Crystals that contain molybdenum: band gaps

Calculated band gaps are given for 8 crystals that contain molybdenum. The calculations used PBE+D2 and were run in ABINIT. Geometry relaxation had been carried out with PBE+D3(BJ) and was not repeated here. Mean atomic masses in the table are derived from the formulae, not from the calculations.

| crystal | band gap (eV) | mean atomic mass (u) |
|---|---|---|
| Mo2SeS3 (P3m1) | 0.684 | 61.2 |
| MoSe2 (P6_3/mmc) | 0.722 | 84.6 |
| Mo2TeSe3 (P3m1) | 0.556 | 92.7 |
| MoTeS (Cm) | 0.654 | 85.2 |
| MoS2 (P6_3/mmc) | 0.768 | 53.4 |
| MoS2 (R3m) | 0.755 | 53.4 |
| Mo3Se2S4 (P1) | 0.750 | 63.8 |
| Mo2Te3Se (P3m1) | 0.428 | 108.9 |

There is a tendency for the band gap to be smaller in crystals whose mean atomic mass is higher, with some exceptions. A counterexample is MoSe2 against Mo2SeS3: its mean atomic mass is higher (84.6 u against 61.2 u), but its band gap of 0.722 eV is larger than the 0.684 eV of Mo2SeS3. In this table the band gap is largest for MoS2 (P6_3/mmc) and smallest for Mo2Te3Se, with values of 0.768 eV and 0.428 eV. PBE+D2 generally gives band gaps below the measured ones.